### Band gaps of crystals that contain gallium from calculation

Calculations with GPAW at the MS2 level yielded the band gaps reported below for 12 crystals that contain gallium. Structural relaxation preceded these calculations and was done with PBE. The mean atomic mass requires no calculation, as it is fixed by the chemical formula.

```
crystal              mean atomic mass (u)  band gap (eV)
AlGa2BAs4 (Pm)                         60           0.83
Ga4Sb2AsP (Pm)                         79           0.18
GaBiO3 (R3c)                           65           3.02
GaFe3 (Fm-3m)                          59           0.00
GaN (wurtzite)                         42           1.82
AlGa2P3 (Imm2)                         43           1.99
Ga3In3SbAs5 (Pm)                       87           0.00
AlGa2SbAs2 (I-4m2)                     73           0.53
Ga2Tl2SbAsP2 (Pmm2)                   101           0.00
AlGa2P3 (R3)                           43           1.95
Al2GaAs2P (Cm)                         51           1.76
AlGa3As2P2 (Cm)                        56           1.52
```

The 4 crystals that contain antimony have a mean band gap of 0.18 eV, while the remaining ones average 1.61 eV. A smaller band gap is mostly found in crystals whose mean atomic mass is higher. This trend does not hold for every pair, however. Of GaBiO3 and Al2GaAs2P, GaBiO3 has the higher mean atomic mass (65 u against 51 u), yet its band gap (3.02 eV) is larger than that of Al2GaAs2P (1.76 eV). Whether each of these crystals can actually be made cannot be decided from such calculations, and some are known only on paper.